Recorded below are the formation energy, lattice parameter a and maximum zone-centre phonon frequency without LO shift of 10 crystals of space group Pmm2 that contain sulfur. Every value was calculated with MACE-MPA-0 using MACE. Whether all of these crystals can actually be made is not established by calculations of this kind, and some exist only as theoretical structures.

```
crystal       formation energy (eV/atom)  a (Å)  max. phonon at Γ, no LO shift (cm⁻¹)
Hg4Te2SeS                          −0.17  4.533                                215.46
Cd2Sn2TeSeS2                       −0.39  4.112                                220.75
InCuSeS                            −0.47  4.052                                262.48
Nb2S5                              −0.56  4.622                                369.92
Zn4TeSeS2                          −0.67  4.039                                279.93
CsInSO                             −1.08  3.719                                334.35
CsGaSO                             −1.15  3.446                                397.74
CsAlSO                             −1.55  3.283                                502.54
YCuSO                              −1.79  3.921                                410.57
CsYSO                              −2.10  3.815                                378.31
```

The highest maximum zone-centre phonon frequency without LO shift belongs to CsAlSO (502.54 cm⁻¹) and the lowest to Hg4Te2SeS (215.46 cm⁻¹). On the whole, the formation energy is lower where the maximum zone-centre phonon frequency without LO shift is higher. A departure from this is found for CsAlSO and CsYSO. Although the maximum zone-centre phonon frequency without LO shift of CsAlSO is higher (502.54 cm⁻¹ versus 378.31 cm⁻¹), its formation energy is higher (−1.55 eV/atom versus −2.10 eV/atom). Replacing one element by the next member down its group lowers the maximum zone-centre phonon frequency without LO shift each time (CsAlSO 502.54 cm⁻¹, CsGaSO 397.74 cm⁻¹, CsInSO 334.35 cm⁻¹).